We calculated maximum atomic spin moment, mean nearest-neighbour distance and density for 10 crystals that contain oxygen with PBE, running Quantum ESPRESSO. The values follow. PBE usually gives volumes slightly larger than measured, and so densities slightly too low.

```
crystal       structure  max. spin moment of an atom (μB)  mean nearest-neighbour distance (Å)  density (g/cm³)
Li2CuW2O8           P-1                               0.6                                1.885            6.519
BaSrCrBiO6        F-43m                               1.0                                2.143            6.614
BaRu2PbO6         I-42m                               1.0                                2.150            8.227
AlNi2O4          spinel                               1.2                                1.871            5.096
MnNi6O8            R-3m                               1.3                                2.000            6.165
Li8V2SbAsO12         C2                               1.4                                2.004            4.041
FeO            P4_2/mmc                               2.0                                1.914            5.839
SrFeO2           P4/mmm                               2.8                                2.127            5.394
Sc2FeRuO6            R3                               3.4                                2.021            5.089
MnCr2O4          spinel                               3.8                                2.010            4.891
```

- As a rule, though not in every case, the crystals with a higher density have a smaller maximum atomic spin moment.
- FeO and AlNi2O4 go against this tendency. The density of FeO is 5.839 g/cm³ and that of AlNi2O4 is 5.096 g/cm³, but the maximum atomic spin moment of FeO, 2.0 μB, is larger than that of AlNi2O4, 1.2 μB.
- Of all entries, MnCr2O4 has the largest maximum atomic spin moment (3.8 μB) and Li2CuW2O8 the smallest (0.6 μB).
- The maximum atomic spin moment averages 2.7 μB among the 3 crystals that contain iron and 1.5 μB among the rest.
- With density 5.096 g/cm³ for AlNi2O4 and 5.089 g/cm³ for Sc2FeRuO6, the two are close, yet their maximum atomic spin moments differ clearly: 1.2 μB against 3.4 μB.